Crystals of two elements: maximum zone-centre phonon frequency without LO shift, minimum optical phonon frequency and formation energy

Below are 14 crystals of two elements with their maximum zone-centre phonon frequency without LO shift, minimum optical phonon frequency and formation energy. We computed them with MACE-MPA-0, using MACE 0.3.16. The mean atomic mass is not a calculated result. It follows from the formula.

| crystal | structure | max. phonon at Γ, no LO shift (cm⁻¹) | mean atomic mass (u) | min. optical phonon at Γ (cm⁻¹) | formation energy (eV/atom) |
|---|---|---|---|---|---|
| InP | wurtzite | 318.58 | 72.90 | 59 | -0.227 |
| Ni5Pd3 | I4/mmm | 266.54 | 76.59 | 72 | 0.051 |
| Pt7Si4 | P-6m2 | 393.63 | 134.35 | -123 | -0.440 |
| NiCu | R-3m | 259.07 | 61.12 | 121 | 0.016 |
| Fe3Pb | Fm-3m | 190.87 | 93.68 | 122 | 0.443 |
| RuGe2 | I4/mmm | 199.54 | 82.11 | 123 | -0.005 |
| AgW3 | R-3m | 155.34 | 164.85 | -29 | 0.474 |
| LiPb | Fd-3m | 203.11 | 107.07 | 75 | -0.162 |
| TaMo3 | Pm-3n | 156.20 | 117.20 | 68 | 0.074 |
| Co4Ni | C2/m | 243.88 | 58.89 | 147 | 0.008 |
| Ni3Pd | Imm2 | 266.56 | 70.62 | 104 | 0.070 |
| Al2Co | P-3m1 | 300.15 | 37.63 | 157 | -0.055 |
| Pd5Sn | R32 | 188.57 | 108.47 | 61 | -0.334 |
| GeSn | I-4m2 | 216.41 | 95.67 | 41 | 0.154 |

Crystals with a higher minimum optical phonon frequency mostly have a lower mean atomic mass. LiPb and InP break the trend. With 75 cm⁻¹, the minimum optical phonon frequency of LiPb is higher than the 59 cm⁻¹ of InP. The mean atomic mass of LiPb is higher, though: 107.07 u against 72.90 u. The highest minimum optical phonon frequency is found for Al2Co (157 cm⁻¹), the lowest minimum optical phonon frequency for Pt7Si4 (-123 cm⁻¹). Negative values in this table mark imaginary phonon frequencies. Where one appears, the structure is not stable in this form.